The table below contains 10 crystals that contain cadmium, together with their band gap, formation energy and mean nearest-neighbour distance as calculated in VASP with mBEEF. The mean atomic mass is given by the formula of each crystal and does not come from the calculations.

```
crystal            band gap (eV)  mean atomic mass (u)  formation energy (eV/atom)  mean nearest-neighbour distance (Å)
CdSiO3 (R-3c)               3.34                    38                       -2.03                               1.9015
MgCdTe2 (Pmc2_1)            2.12                    98                       -0.79                               2.8074
MgCd2HgS4 (I-42m)           1.85                    72                       -0.82                               2.4912
MgCd2Te3 (Pm)               1.70                   105                       -0.71                               2.8156
Cd2SiSnP4 (I-4)             1.68                    62                       -0.19                               2.3672
CdSiAs2 (I-42d)             1.17                    73                       -0.19                               2.4344
CdWS4 (I4_1/a)              0.62                    71                       -0.47                               2.2516
AlCd2AgO4 (I-42m)           0.46                    53                       -1.65                               1.9594
Cd2Ag3BiO6 (C2/m)           0.00                    71                       -0.84                               2.1216
CdHg2Se3 (Cmc2_1)           0.00                   125                       -0.36                               2.6742
```

Of all crystals listed, MgCd2Te3 has the largest mean nearest-neighbour distance (2.8156 Å), while CdSiO3 has the smallest (1.9015 Å). On the whole, a higher mean atomic mass goes together with a larger mean nearest-neighbour distance in this table. One exception concerns Cd2Ag3BiO6 and Cd2SiSnP4. The mean atomic mass is higher for Cd2Ag3BiO6 (71 u) than for Cd2SiSnP4 (62 u), while the mean nearest-neighbour distance of Cd2Ag3BiO6, at 2.1216 Å, is smaller than that of Cd2SiSnP4, at 2.3672 Å.